# Maximum atomic spin moment and gap between filled and empty levels of manganese-doped crystals

For 9 manganese-doped crystals, the maximum atomic spin moment and gap between filled and empty levels were calculated with r2SCAN+rVV10. The calculations were run in the unnamed code, and the results are collected in the table below. The crystal structures had been relaxed with r2SCAN before these calculations.

```
crystal	crystal structure	defect	max. spin moment of an atom (μB)	gap between filled and empty levels (eV)
Zn2CdHgS4	P3m1	Mn-doped, cell of 32 atoms	4.210	1.1
Cu3PSe4	Pmn2_1	Mn-doped, cell of 32 atoms	4.143	0.1
Ge	P4_32_12	Mn-doped, cell of 48 atoms	3.833	0.0
SiGe4	I-4m2	Mn-doped, cell of 30 atoms	3.626	0.0
SiC	zinc blende	Mn-doped, cell of 32 atoms	2.780	0.0
Ba2LaRuO6	P-1	Mn-doped, cell of 40 atoms	2.697	0.0
ThTi2O6	C2/c	Mn-doped, cell of 36 atoms	2.469	2.9
FePS	P2_1/c	Mn-doped, cell of 36 atoms	1.440	0.4
RuS2	Pnnm	Mn-doped, cell of 24 atoms	1.221	0.6
```

Knowing the maximum atomic spin moment of a crystal in this table says little about its gap between filled and empty levels.